Elastic constant C11 and bulk modulus in a set of crystals of three elements

The table below lists the elastic constant C11 and bulk modulus of 12 crystals of three elements, and every value in it was calculated with LDA in SIESTA 5.4.2.

| crystal | structure | C11 (GPa) | bulk modulus (GPa) |
|---|---|---|---|
| Zr3HfN4 | Pm-3m | 637.68 | 287.68 |
| B2PN | P3m1 | 486.18 | 227.44 |
| Sc2CN | R-3m | 325.04 | 196.46 |
| Al2NiCu | P4/mmm | 229.59 | 173.51 |
| LiCdN | half-Heusler | 220.54 | 109.16 |
| HfAlCu2 | Heusler | 216.65 | 167.88 |
| Al2AuPd | Heusler | 189.48 | 165.76 |
| AlGaSe3 | R-3 | 135.08 | 80.28 |
| SnSiO4 | F-43m | 119.11 | 107.85 |
| CaCN2 | R-3m | 109.89 | 82.70 |
| GaInSb2 | P4/mmm | 89.54 | 63.74 |
| GaAgTe2 | I-42d | 75.42 | 57.87 |

There is a clear trend between the elastic constant C11 and the bulk modulus. On the whole, the crystals with a higher elastic constant C11 also show a higher bulk modulus. Not every pair follows the trend, however. LiCdN has a higher elastic constant C11 than HfAlCu2, with 220.54 GPa compared with 216.65 GPa, but its bulk modulus of 109.16 GPa is lower than the 167.88 GPa of HfAlCu2. It can also help to split the table into groups. The 3 crystals that contain gallium have a mean bulk modulus of 67.30 GPa, while the rest have a mean of 168.72 GPa. If we sort the table by bulk modulus, Zr3HfN4 comes out on top with 287.68 GPa, and GaAgTe2 sits at the bottom with 57.87 GPa.